## Computed volume per atom and density across a set of crystals that contain iron

Using VASP 6.6.1, the volume per atom and density of the 6 crystals that contain iron collected in this table were computed with BLYP+D4. The column of mean atomic masses is derived from the formulas rather than computed.

```
crystal	structure	mean atomic mass (u)	volume per atom (Å³)	density (g/cm³)
Fe2O3	R-3c	32	8.8	6.01
FeO	rock salt	36	9.9	6.02
FeO	WC type	36	9.8	6.09
AlFe	CsCl type	41	11.5	5.99
FeI2	CdI2 type	103	30.5	5.61
FePt	P4/mmm	125	14.0	14.87
```

Among these crystals, FeI2 has the largest volume per atom, 30.5 Å³, and Fe2O3 the smallest volume per atom, 8.8 Å³. There is a general tendency for the mean atomic mass to be higher where the volume per atom is larger.

An exception is FeI2: its volume per atom (30.5 Å³) is larger than that of FePt (14.0 Å³), yet its mean atomic mass, 103 u, is lower than that of FePt (125 u). On average, crystals that contain oxygen (3 of them) show a volume per atom of 9.5 Å³, and the others one of 18.7 Å³.